# Crystals of space group I-4m2: density and mean nearest-neighbour distance

We calculated the density and mean nearest-neighbour distance of 12 crystals of space group I-4m2 with MACE-MPA-0. The calculations used MACE 0.3.16. The table gives the results. The mean atomic mass comes from the chemical formula, not from the calculations.

| crystal | density (g/cm³) | mean nearest-neighbour distance (Å) | mean atomic mass (u) |
|---|---|---|---|
| GeO2 | 3.234 | 1.7650 | 34.88 |
| RbKSeBr6 | 3.580 | 2.8799 | 75.88 |
| Sr2CrMoO8 | 3.685 | 1.8775 | 37.60 |
| Ga2InAs2P | 4.897 | 2.4849 | 72.51 |
| Ga3Sb2P | 5.053 | 2.5470 | 80.61 |
| LaTaSi2O8 | 5.763 | 1.7571 | 42.00 |
| LaSiGe | 5.778 | 2.7081 | 79.88 |
| BaNiPdAs2 | 6.955 | 2.6703 | 90.46 |
| TlAgSe2 | 7.538 | 2.7891 | 117.55 |
| SmFeNiSn2 | 8.111 | 2.7026 | 100.46 |
| SmGa3Pd | 8.167 | 2.6497 | 93.19 |
| ErCoAgB2 | 9.438 | 2.1719 | 71.14 |

RbKSeBr6 has the largest mean nearest-neighbour distance, 2.8799 Å. LaTaSi2O8 has the smallest mean nearest-neighbour distance, 1.7571 Å. A trend links the two properties. When the mean atomic mass is higher, the mean nearest-neighbour distance is usually larger as well. An exception is SmGa3Pd. Its mean atomic mass of 93.19 u is higher than the 75.88 u of RbKSeBr6. Its mean nearest-neighbour distance of 2.6497 Å is smaller than the 2.8799 Å of RbKSeBr6.